Below are 16 point defects in crystals that contain gold with their density of states near the Fermi level, defect formation energy and outward shift of the neighbours, calculated with PBEsol using the unnamed code.

```
crystal,crystal structure,defect,DOS within 0.4 eV of the Fermi level (states/eV per atom),defect formation energy (eV),mean outward shift of neighbours (Å)
AuPt7,Fm-3m,"Pt vacancy (next to 12 Pt), cell of 31 atoms",1.2,1.5,-0.06
ThAu,Cmcm,"Th vacancy, +1.5% biaxial strain in the (001) plane, cell of 23 atoms",1.1,1.6,0.05
Th3Au4,R-3,"Au vacancy (site 3 of 3), cell of 27 atoms",1.0,2.1,-0.05
LaAu,Cmcm,"La vacancy, −0.5% biaxial strain in the (001) plane, cell of 23 atoms",0.8,2.7,0.11
AuPd2Te6,P-31m,"Pd-on-Te antisite, cell of 27 atoms",0.5,0.4,-0.07
AuSn2,Pbca,"Sn-on-Au antisite, cell of 24 atoms",0.4,0.6,0.15
AuSn,Cmcm,"Sn vacancy, −1.5% biaxial strain in the (11-20) plane, cell of 31 atoms",0.4,1.3,0.03
CuAu5Sn6,R-3,"Sn vacancy, cell of 23 atoms",0.4,1.5,0.00
RbIn2Au4,I4/mcm,"Au-on-In antisite, cell of 28 atoms",0.3,0.6,-0.02
SrAuSi3,I4mm,"Si vacancy (5-fold site), +0.75% biaxial strain in the (001) plane, cell of 24 atoms",0.3,1.6,-0.23
In2Ag3Au3,Pmm2,"Ag-on-Au antisite (next to 6 Ag and 6 Au), cell of 32 atoms",0.3,0.0,0.00
K2AuBr4,P4/mmm,"Br vacancy, cell of 27 atoms",0.3,1.2,-0.08
CaAu5,F-43m,"Ca vacancy, cell of 23 atoms",0.2,3.5,-0.03
AuO,C2/c,"O vacancy, cell of 31 atoms",0.2,1.7,-0.28
Ba3Zn2Au2P4,P-3m1,"P-on-Au antisite, cell of 33 atoms",0.2,1.0,0.03
Li2AuP,P6_3/mmc,"Au-on-P antisite, +1.2% biaxial strain in the (0001) plane, cell of 72 atoms",0.1,1.2,0.06
```

- Knowing the defect formation energy of a crystal in this table says little about its outward shift of the neighbours.
- The mean outward shift of the neighbours is 0.06 Å among the 3 crystals that contain tin and -0.04 Å among the others.
- By outward shift of the neighbours, the Sn-on-Au antisite in AuSn2 comes out on top with 0.15 Å and the O vacancy in AuO at the bottom with -0.28 Å.

Defect energies refer to neutral defects, with atoms exchanged with the pure elements.